Band gaps across crystals that contain germanium

This table covers 13 crystals that contain germanium. Its columns give the band gaps, computed with PBE using ABINIT 10.8.3. All structures had already been relaxed with r2SCAN. The values here were calculated on those structures. One column is different. The mean atomic mass comes from the formula, not from the calculations.

```
crystal     structure  mean atomic mass (u)  band gap (eV)
SiGe         wurtzite                  50.4           0.45
GeO2           P3_221                  34.9           3.53
LiGa2Ge       Heusler                  54.8           0.00
LiIn2Ge       Heusler                  77.3           0.00
Si3Ge5             Cm                  55.9           0.16
Mg2SiGeN4          Pc                  25.7           3.52
Zr2Ge2SnC       I-4m2                  76.4           0.00
Si3Ge            Pmma                  39.2           0.49
GeO2            I-42d                  34.9           3.88
LiPd2Ge       Heusler                  73.1           0.00
GeO2           rutile                  34.9           1.73
TiTaSi2Ge2       F222                  71.7           0.00
Si2GeO6          C2/c                  25.0           3.79
```

- Put the mean atomic mass next to the band gap. Where the mean atomic mass is higher, the band gap is mostly smaller.
- Compare GeO2 (I-42d) with Mg2SiGeN4. The mean atomic mass is 34.9 u for GeO2 (I-42d) and 25.7 u for Mg2SiGeN4. The band gap is 3.88 eV for GeO2 (I-42d) and 3.52 eV for Mg2SiGeN4. So here the trend breaks, since the band gap of GeO2 (I-42d) is larger.
- Group the crystals. The 4 that contain oxygen have a mean band gap of 3.23 eV. The remaining ones have a mean of 0.51 eV.